Here we give calculated Debye temperature, Poisson's ratio and longitudinal speed of sound for 9 crystals of space group C2/m. All values come from GFN1-xTB runs in tblite.

```
crystal,elastic Debye temperature (K),Poisson's ratio,longitudinal speed of sound (km/s)
Ti5MoC6,756,0.27,8.72
Ti5CN4,706,0.30,8.40
HfTi3C4,636,0.26,7.36
HfV3C4,559,0.28,6.45
IrRu3O8,435,0.33,5.70
Ru3PbO8,408,0.30,5.27
Si5Sn,406,0.30,6.55
Si4Sn,393,0.30,6.33
TaW6,377,0.29,5.31
```

- On the whole, entries whose Debye temperature is higher also show a higher longitudinal speed of sound.
- IrRu3O8 runs against this trend: its Debye temperature is higher than that of Si5Sn (435 K against 406 K), yet its longitudinal speed of sound, at 5.70 km/s, is lower than the 6.55 km/s of Si5Sn.
- In this set, the Debye temperature is highest for Ti5MoC6 (756 K) and lowest for TaW6 (377 K).
- Averaged over the 3 entries that contain titanium, the Debye temperature is 699 K. For the rest it is 430 K.